**Crystals that contain titanium: transverse speed of sound and elastic constant C33**

Each of the 10 crystals that contain titanium in the table was calculated with PET-OMat-S in UPET 0.3.1, and the rows give the resulting transverse speed of sound and elastic constant C33.

```
crystal      structure  transverse speed of sound (km/s)  C33 (GPa)
Ti3NbN4           R-3m                               4.8      420.3
Ti3Co3SiGe2      P-62m                               3.5      253.9
Hf2TiNb2N5         R3m                               3.5      370.7
TiTaCo6         P4/mmm                               3.2      286.4
TiRuWC          P6_3mc                               3.1      443.1
HfTiMoN3          P3m1                               3.0      356.9
Ti2CuRu           P4mm                               2.9      209.4
TiTaAlRu          P4mm                               2.6      159.7
TiIn2CoN4        P-6m2                               2.3      151.7
TiInAs2           P3m1                               1.3       51.3
```

The transverse speed of sound and the elastic constant C33 move mostly in the same direction: a higher transverse speed of sound usually goes with a higher elastic constant C33. Ti3Co3SiGe2 and TiRuWC go against this tendency: Ti3Co3SiGe2 has the higher transverse speed of sound (3.5 km/s against 3.1 km/s), yet its elastic constant C33 is lower, 253.9 GPa against 443.1 GPa. The highest transverse speed of sound in this set belongs to Ti3NbN4 (4.8 km/s) and the lowest to TiInAs2 (1.3 km/s).